The density, volume per atom and formation energy of crystals that contain niobium

This table collects calculated values of density, volume per atom and formation energy for 12 crystals that contain niobium. The calculations used PBEsol as implemented in the unnamed plane-wave code. The column of mean atomic masses is taken from the formulas rather than computed.

| crystal | structure | density (g/cm³) | mean atomic mass (u) | volume per atom (Å³) | formation energy (eV/atom) |
|---|---|---|---|---|---|
| Nb2V2CN3 | Imm2 | 7.313 | 42.7 | 9.70 | -1.034 |
| Nb2VN3 | C2/m | 7.828 | 46.5 | 9.86 | -1.159 |
| Li2TaNbN2Cl2 | P3m1 | 6.051 | 48.3 | 13.26 | -0.946 |
| NbAl | I4_1/amd | 6.030 | 59.9 | 16.51 | -0.243 |
| Ta3NbO8 | Cm | 8.209 | 63.6 | 12.87 | -2.602 |
| TaNbMo4P6 | Cm | 8.007 | 70.3 | 14.58 | -0.850 |
| Nb2Al3Pt | P6_3/mmc | 8.300 | 77.0 | 15.40 | -0.689 |
| Nb3Ru3Si2GeSn | Pm | 8.193 | 82.9 | 16.81 | -0.285 |
| Ta2NbMoC3 | Pm | 11.719 | 83.8 | 11.88 | -0.478 |
| Ta3NbC4 | Pm-3m | 12.947 | 85.5 | 10.96 | -0.665 |
| Nb5Cr4W | P4/mmm | 9.595 | 85.6 | 14.82 | 0.049 |
| Ta2NbCo2Cu | I4/mmm | 12.624 | 106.0 | 13.95 | -0.046 |

Among these crystals, Nb5Cr4W reaches the highest formation energy. The crystal with the lowest formation energy is Ta3NbO8. Where the formation energy is higher, the mean atomic mass is usually higher too. The tendency does not hold for NbAl and Nb2Al3Pt. Although the formation energy is higher for NbAl, at -0.243 eV/atom compared with -0.689 eV/atom, its mean atomic mass of 59.9 u is lower than the 77.0 u of Nb2Al3Pt.